### Band gap and mean nearest-neighbour distance of crystals that contain selenium

For 10 crystals that contain selenium, the band gap and mean nearest-neighbour distance were calculated with PBEsol. The calculations were run in VASP, and the results are collected in the table below.

```
crystal              band gap (eV)  mean nearest-neighbour distance (Å)
ZnCu2SnSe3S (Cm)             0.000                               2.3432
RbTiSeO (Pmm2)               0.000                               2.2724
Li3V3SeS5 (Cm)               0.000                               2.3600
CuBiSe2 (P3m1)               0.000                               2.5055
TaAlSe2O2 (Cmmm)             0.000                               2.1447
Sn2Se3S (R-3m)               0.171                               2.6601
Mg4Te2SeS (C2/m)             0.394                               2.7426
GeSe (wurtzite)              0.535                               2.6149
ScAgSe2 (R3m)                0.655                               2.5931
Sc3AgAs2Se2 (P-4m2)          1.006                               2.5880
```

Crystals with a larger mean nearest-neighbour distance tend to have a larger band gap as well. The tendency does not hold for Sn2Se3S and Sc3AgAs2Se2. Of the two, Sn2Se3S has the larger mean nearest-neighbour distance, at 2.6601 Å compared with 2.5880 Å. Its band gap, however, is smaller: 0.171 eV compared with 1.006 eV.